For each of 7 crystals of two elements, the table gives the density, formation energy and mean nearest-neighbour distance as calculated with PET-MAD-S 1.6+D3(BJ) in UPET.

| crystal | density (g/cm³) | formation energy (eV/atom) | mean nearest-neighbour distance (Å) |
|---|---|---|---|
| AgCl (rock salt) | 5.69 | -0.658 | 2.75 |
| LaCl3 (P6_3/m) | 3.87 | -2.873 | 2.95 |
| HfI4 (P2/c) | 5.69 | -1.336 | 2.76 |
| H4C5 (P2_1/c) | 1.27 | -0.027 | 1.12 |
| GaSe (P6_3/mmc) | 5.06 | -0.690 | 2.45 |
| HfSe2 (Pa-3) | 7.93 | -1.282 | 2.68 |
| SrB6 (Pm-3m) | 3.50 | -0.550 | 1.89 |

A larger mean nearest-neighbour distance mostly goes with a lower formation energy in these crystals. A deviation: AgCl has mean nearest-neighbour distance 2.75 Å and formation energy -0.658 eV/atom, while GaSe has mean nearest-neighbour distance 2.45 Å and formation energy -0.690 eV/atom. Although the mean nearest-neighbour distance of AgCl is larger, its formation energy is higher. No crystal in the table exceeds H4C5 in formation energy (-0.027 eV/atom), and none falls below LaCl3 (-2.873 eV/atom).